We calculated the isotopically pure lattice thermal conductivity at 300 K and formation energy of 11 crystals of three elements with PBEsol, using VASP, and list them in the following table. Mean atomic masses follow directly from the formulas and are not calculation results.

```
crystal            mean atomic mass (u)  lattice thermal conductivity at 300 K, single isotopes (W/(m K))  formation energy (eV/atom)
K2HgO2 (I4/mmm)                      62                                                              2.81                      -1.115
AlAsS4 (I-4)                         38                                                              3.77                      -0.409
KTlO2 (R-3m)                         69                                                              4.54                      -1.133
MgIn2Se4 (I-42m)                     81                                                              4.59                      -0.706
Cd2TeSe (I-42d)                     108                                                              4.79                      -0.463
AlAsO4 (I-4)                         28                                                              6.90                      -2.029
Li2CN2 (I4/mmm)                      11                                                             14.91                      -0.727
LiAlO2 (P4_12_12)                    16                                                             17.20                      -2.794
Zn3SeS2 (P3m1)                       57                                                             18.62                      -0.754
In5As4P (Imm2)                       90                                                             20.62                      -0.194
MgZn3O4 (P-4m2)                      36                                                             34.47                      -1.786
```

The values of mean atomic mass scatter without a clear dependence on isotopically pure lattice thermal conductivity at 300 K. MgZn3O4 has the highest isotopically pure lattice thermal conductivity at 300 K (34.47 W/(m K)) and K2HgO2 the lowest isotopically pure lattice thermal conductivity at 300 K (2.81 W/(m K)).